# Formation energy, net spin moment per atom and mean nearest-neighbour distance of crystals that contain platinum

This table holds formation energy, net spin moment per atom and mean nearest-neighbour distance for 6 crystals that contain platinum, all calculated in GPAW 26.7.0 at the r2SCAN level.

```
crystal	formation energy (eV/atom)	net moment per atom (μB)	mean nearest-neighbour distance (Å)
CrFeNiPt (Pmm2)	-0.16	0.000	2.513
NbCo2Pt (P4/mmm)	-0.29	0.237	2.635
NiPt2 (fluorite)	0.13	0.706	2.482
NbCo2Pt (Heusler)	-0.19	0.890	2.627
Fe2NiCu4Pt (Amm2)	0.00	0.926	2.519
FeNiPt2 (P3m1)	-0.08	1.062	2.563
```

At the top of the formation energy range is NiPt2 with 0.13 eV/atom. At the bottom is NbCo2Pt (P4/mmm) with -0.29 eV/atom. In most pairs of crystals, the one with the larger mean nearest-neighbour distance has the lower formation energy. Fe2NiCu4Pt and CrFeNiPt go against this tendency. Fe2NiCu4Pt has the larger mean nearest-neighbour distance (2.519 Å against 2.513 Å), yet its formation energy is higher: 0.00 eV/atom against -0.16 eV/atom.